For 15 crystals of space group F-43m I calculated the mean nearest-neighbour distance and formation energy with PBEsol, using VASP 6.6.1. The results are in the table below.

| crystal | mean nearest-neighbour distance (Å) | formation energy (eV/atom) |
|---|---|---|
| SrLaTiAlO6 | 2.06 | -3.36 |
| ZnCo5O8 | 1.90 | -1.21 |
| KLaCd4 | 3.19 | -0.12 |
| BaSrHfNbO6 | 2.20 | -3.20 |
| NaLaCo4O8 | 1.96 | -1.55 |
| Cs8BrN2Cl | 2.89 | -0.20 |
| Zr5SiN8 | 2.01 | -1.48 |
| ZnAg2Ge | 2.79 | 0.15 |
| Ta4AlTe4Se4 | 2.55 | -0.60 |
| NbCo4W | 2.46 | -0.10 |
| ZnCd2Ge | 2.93 | 0.21 |
| TiCo4W | 2.44 | -0.16 |
| CaHfTiSnO6 | 2.12 | -2.85 |
| ZrNi4Sn | 2.55 | -0.43 |
| CsRbInAgI6 | 3.16 | -1.02 |

As a rule, the larger the mean nearest-neighbour distance, the higher the formation energy, although the trend is not strict. One case against the trend: for CsRbInAgI6 the mean nearest-neighbour distance is 3.16 Å and the formation energy is -1.02 eV/atom, for NbCo4W the mean nearest-neighbour distance is 2.46 Å and the formation energy is -0.10 eV/atom. The larger mean nearest-neighbour distance here comes with the lower formation energy. Of all entries, ZnCd2Ge has the highest formation energy, at 0.21 eV/atom, and SrLaTiAlO6 has the lowest, at -3.36 eV/atom. Of the entries, 5 contain oxygen. Their mean formation energy is -2.43 eV/atom, while the other crystals come to -0.38 eV/atom.